## Computed density of states near the Fermi level and maximum atomic spin moment across films with (010) faces

Here we compare density of states near the Fermi level and maximum atomic spin moment for 14 films with (010) faces. The values come from calculations with r2SCAN, run in the unnamed code. The geometry was not relaxed here. That step used PBEsol beforehand.

| crystal | crystal structure | film | DOS within 0.2 eV of the Fermi level (states/eV per atom) | max. spin moment of an atom (μB) |
|---|---|---|---|---|
| FeCoRu(010) | – | 8 Å, Ru at the surface | 0.9 | 2.80 |
| MnFe2Co2(010) | Imm2 | 6.9 Å | 0.8 | 3.68 |
| Fe3CoNiPd(010) | Cm | 7.2 Å | 0.8 | 3.16 |
| Fe5CoNi2(010) | Cmm2 | 9.6 Å | 0.7 | 3.15 |
| Mn2Fe2Co(010) | Cm | 3.6 Å | 0.6 | 3.78 |
| CoNiB(010) | Ima2 | 7.4 Å | 0.6 | 1.66 |
| Fe3NiSi2(010) | Amm2 | 7.8 Å | 0.5 | 2.56 |
| Ti2Ru2SO7(010) | – | 13 Å, S at the surface | 0.5 | 1.05 |
| Co2Pd4Si3(010) | Amm2 | 20.6 Å | 0.4 | 1.35 |
| Ti3CrCN3(010) | Cm | 4.5 Å | 0.4 | 1.91 |
| CrW2MoN4(010) | Cm | 5.7 Å | 0.4 | 1.58 |
| Ti3CrN4(010) | C2/m | 5.9 Å | 0.4 | 2.33 |
| Fe3Ni5Pd2B10(010) | – | 7 Å, Pd at the surface | 0.3 | 1.59 |
| TaWMo3C5(010) | – | 14 Å, Ta at the surface | 0.2 | 0.23 |

- There is a tendency here. Crystals with a higher density of states near the Fermi level mostly show a larger maximum atomic spin moment too.
- Take FeCoRu(010) and Mn2Fe2Co(010). FeCoRu(010) has the higher density of states near the Fermi level, 0.9 states/eV per atom against 0.6 states/eV per atom. But its maximum atomic spin moment is smaller, 2.80 μB against 3.78 μB.
- Mn2Fe2Co(010) has the largest maximum atomic spin moment in the table, at 3.78 μB. TaWMo3C5(010) has the smallest maximum atomic spin moment, at 0.23 μB.
- Split the table in two. The 7 crystals that contain iron average 2.96 μB in maximum atomic spin moment, the others 1.44 μB.